The estimated Vickers hardness, elastic constant C13 and bulk modulus shown here for 13 crystals of space group P3m1 come from SevenNet-l3i5 calculations run in SevenNet.

| crystal | estimated Vickers hardness (GPa) | C13 (GPa) | bulk modulus (GPa) |
|---|---|---|---|
| AlGa2Sb2As | 3.0 | 27 | 42.23 |
| AlInSbP | 3.7 | 31 | 49.12 |
| GaInAs2 | 3.7 | 32 | 49.92 |
| Ga3SbAs2 | 3.8 | 31 | 52.41 |
| Al2In4As3P3 | 4.5 | 35 | 59.24 |
| Si3Ge2Sn | 5.0 | 40 | 66.60 |
| Ga3AsP2 | 5.4 | 34 | 66.77 |
| SiGe | 5.8 | 49 | 78.30 |
| Si11C | 7.0 | 62 | 93.88 |
| Al2GaB3N6 | 10.1 | 107 | 223.26 |
| AlGa4InN6 | 12.6 | 85 | 162.87 |
| Si7SnC8 | 17.5 | 87 | 202.25 |
| Si7GeC8 | 18.9 | 87 | 209.29 |

Al2GaB3N6 comes out on top for elastic constant C13 with 107 GPa, while AlGa2Sb2As sits at the bottom with 27 GPa. The elastic constant C13 and the bulk modulus mostly move together, so a higher elastic constant C13 usually means a higher bulk modulus. GaInAs2 and Ga3SbAs2 go against the trend. With 32 GPa against 31 GPa, GaInAs2 has the higher elastic constant C13, yet its bulk modulus of 49.92 GPa is lower than the 52.41 GPa of Ga3SbAs2. For the 5 crystals that contain arsenic, the mean elastic constant C13 comes to 32 GPa. The remaining crystals average 68 GPa.